The table below gives the band gap, mean nearest-neighbour distance and formation energy of 13 crystals that contain antimony, calculated with SCAN in VASP. The column for mean atomic mass requires no calculation, since it follows from the formula.

```
crystal	structure	band gap (eV)	mean nearest-neighbour distance (Å)	mean atomic mass (u)	formation energy (eV/atom)
ZrNi2Sb	P6_3/mmc	0.00	2.5842	83	-0.6535
Al4SbAs3	Amm2	1.07	2.4834	57	-0.4681
Al3SbAsP	P3m1	0.73	2.4472	51	-0.4545
Li2Be2SbAs	P-6m2	1.05	2.4975	38	-0.3468
Sc6FeSb2	P-62m	0.00	2.8135	63	-0.5883
Ga3SbAs2	P3m1	0.00	2.4816	80	-0.2697
Al3SbAs2	P3m1	0.98	2.4893	59	-0.4299
Al2In4B2Sb3As5	Amm2	0.00	2.3729	80	-0.0604
Zr2CuSb3	P-4m2	0.00	2.8730	102	-0.5264
Al4SbAs2P	Pm	0.87	2.4462	51	-0.4907
RbLi2Sb	Heusler	1.51	3.2052	55	-0.4964
ScGaSb2	P3m1	0.62	2.7077	90	-0.2619
SbS	NiAs type	0.00	2.8877	77	0.0977
```

Crystals with a higher mean atomic mass tend, on the whole, to have a smaller band gap. An exception can be seen in ScGaSb2, whose mean atomic mass (90 u) is higher than that of Sc6FeSb2 (63 u), while its band gap (0.62 eV) is larger than that of Sc6FeSb2 (0.00 eV).